# Band gap and effective electron mass of crystals that contain germanium

This table covers 16 crystals that contain germanium. It shows band gap and effective electron mass. Each value is a PBEsol result from VASP 6.6.1.

\begin{tabular}{lrr}
\hline
crystal & band gap (eV) & electron mass (mₑ) \\
\hline
Zr2Hf2Si3GeO16 (P-4m2) & 4.708 & 1.48 \\
ZrSi2GeO8 (P3) & 4.605 & 0.70 \\
HfSi2GeO8 (C2) & 4.539 & 0.62 \\
HfSi4Ge3O16 (P1) & 4.432 & 0.65 \\
Na2Ga2Si3GeO12 (P1) & 3.892 & 0.40 \\
Ti2GeSnO8 (R3m) & 3.658 & 1.76 \\
Sc4Ga2Ge3O15 (Cc) & 3.598 & 0.46 \\
Ti3GeO8 (C2) & 3.509 & 1.47 \\
GeCO4 (P2\_1) & 3.499 & 0.60 \\
Zr3Si6Ge3N16 (P1) & 2.793 & 0.54 \\
GeSnSeS3 (P1) & 1.735 & 0.29 \\
SiGe2PbN4O2 (P1) & 1.572 & 0.45 \\
ZrTiGe2O6 (Pmm2) & 1.476 & 0.44 \\
Zn2Cd2GeSn3O12 (R3) & 1.275 & 0.18 \\
BeGeAsP (I2\_12\_12\_1) & 0.588 & 0.34 \\
Ge3Sn3N8 (Imm2) & 0.501 & 0.13 \\
\hline
\end{tabular}

In most cases, the band gap is larger when the effective electron mass is larger. This is a tendency, not a law. One exception is GeCO4 compared with Na2Ga2Si3GeO12. The effective electron mass of GeCO4 is larger (0.60 mₑ against 0.40 mₑ). Its band gap, 3.499 eV, is still smaller than the 3.892 eV of Na2Ga2Si3GeO12. Band gaps calculated with PBEsol are usually smaller than measured ones. Calculations of this kind do not show whether all of these crystals can be made. Some exist only on paper.